The table below lists the surface energy and minimum direct gap of 9 films with (010) faces, as calculated with PBEsol in GPAW 26.7.0 with local orbitals.

```
crystal        crystal structure    film  surface energy (J/m²)  minimum direct gap (eV)
GeSnTe2(010)                  Cm   8.6 Å                    0.4                     0.65
AlInP2(010)               Pmc2_1   6.9 Å                    0.7                     1.95
Si2CN4(010)               P2_1/m   4.1 Å                    2.1                     0.84
Pb3SeS2(010)                Immm   6.0 Å                    0.2                     1.40
Zn2Cd3S5(010)                 Cm   4.0 Å                    0.5                     2.47
In3Sb2As(010)               Imm2  20.3 Å                    0.5                     0.18
NbNO(010)                 P2_1/c   7.5 Å                    3.2                     0.92
ScAlN2(010)                 Pmmn  10.9 Å                    1.3                     0.97
SnSiO4(010)                   Pc   5.3 Å                    0.6                     2.81
```

The highest surface energy in this set belongs to NbNO(010) (3.2 J/m²), and the lowest surface energy belongs to Pb3SeS2(010) (0.2 J/m²). Within this set of crystals, the minimum direct gap does not depend on the surface energy in any evident manner. Averaged over the 3 crystals that contain nitrogen, the surface energy is 2.2 J/m². For the rest of the table the mean is 0.5 J/m².